Calculated values of work function and surface energy are reported here for 7 films with (111) faces that contain palladium. They were obtained with GPAW at the PBE level.

```
crystal,crystal structure,film,work function (eV),surface energy (J/m²)
PdSe2(111),Pa-3,7.2 Å,5.4,0.57
Pd(111),fcc,6.7 Å,5.2,1.40
CoPd3(111),Cu3Au type,8.9 Å,5.0,1.36
Pd3Sn(111),Cu3Au type,11.7 Å,4.7,1.12
Fe3Pd(111),Cu3Au type,4.3 Å,4.6,1.83
Ag3Pd(111),Cu3Au type,11.8 Å,4.6,0.83
Al2Pd(111),antifluorite,13.7 Å,4.2,1.11
```

We find no consistent trend linking the surface energy to the work function among the entries listed. The surface energy ranges from 0.57 J/m² for PdSe2(111) to 1.83 J/m² for Fe3Pd(111).